**Calculated surface energy, work function and density of states near the Fermi level of films with (001) faces that contain tungsten**

Below are the surface energy, work function and density of states near the Fermi level of 11 films with (001) faces that contain tungsten. All values come from calculations with r2SCAN in the unnamed plane-wave code.

| crystal | crystal structure | film | surface energy (J/m²) | work function (eV) | DOS within 0.2 eV of the Fermi level (states/eV per atom) |
|---|---|---|---|---|---|
| TiIr2WO8(001) | Immm | 9.8 Å | 1.02 | 5.30 | 0.272 |
| WP(001) | Pnma | 12.5 Å | 2.32 | 4.88 | 0.486 |
| W2MoSi6(001) | C2/m | 4.5 Å | 2.57 | 4.73 | 0.507 |
| WMo(001) | Imma | 18.0 Å | 3.26 | 4.73 | 0.568 |
| WGe(001) | P2_13 | 12.5 Å | 1.83 | 4.42 | 0.513 |
| WMoC(001) | P2_12_12 | 12.0 Å | 3.34 | 4.32 | 0.538 |
| V4W3(001) | I4/mmm | 10.6 Å | 4.01 | 4.22 | 1.210 |
| AlWO4(001) | P2_1/c | 10.0 Å | 1.42 | 4.20 | 0.412 |
| W(001) | bcc | 8.0 Å | 4.43 | 4.13 | 1.176 |
| Nb2W(001) | I4/mmm | 9.7 Å | 2.65 | 3.85 | 1.197 |
| TiW(001) | P2_1/m | 10.3 Å | 2.49 | 3.44 | 1.300 |

With 5.30 eV, the work function of TiIr2WO8(001) is the largest in the table. The work function of TiW(001), 3.44 eV, is the smallest. The density of states near the Fermi level mostly runs against the work function: crystals with a larger work function generally show a lower density of states near the Fermi level.

Compare WMo(001) with AlWO4(001): the work function is larger for WMo(001) (4.73 eV) than for AlWO4(001) (4.20 eV), while the density of states near the Fermi level of WMo(001) (0.568 states/eV per atom) is higher than that of AlWO4(001) (0.412 states/eV per atom). This is an exception to the tendency. The work function of AlWO4(001) (4.20 eV) is close to that of W(001) (4.13 eV). Their density of states near the Fermi level, however, differs clearly, at 0.412 states/eV per atom against 1.176 states/eV per atom.